# Computed band gaps for crystals of space group P1

Below are 7 crystals of space group P1. The columns give their band gaps. These values come from HSEsol calculations in VASP. The structures used here come from a relaxation with PBEsol. The mean atomic mass does not come from the calculations. The formula fixes it.

| crystal | mean atomic mass (u) | band gap (eV) |
|---|---|---|
| ScAl4GaIn2O12 | 32.2 | 4.86 |
| GeSnTeS3 | 69.2 | 2.09 |
| Zn2Cd3TeSeS3 | 77.1 | 1.75 |
| Zn4Cd6Te3SeS6 | 79.5 | 1.69 |
| Zn6As2PBr3 | 67.7 | 1.06 |
| Pd4Te3SeS4 | 84.6 | 1.04 |
| Ge2SnPbSe2S2 | 86.7 | 0.00 |

The largest band gap belongs to ScAl4GaIn2O12, with 4.86 eV. The smallest belongs to Ge2SnPbSe2S2, with 0.00 eV. The mean atomic mass mostly falls as the band gap grows. A few crystals may break this pattern. Zn2Cd3TeSeS3 and Zn6As2PBr3 go against this tendency. Zn2Cd3TeSeS3 has the larger band gap, 1.75 eV against 1.06 eV. Yet its mean atomic mass is higher, 77.1 u against 67.7 u.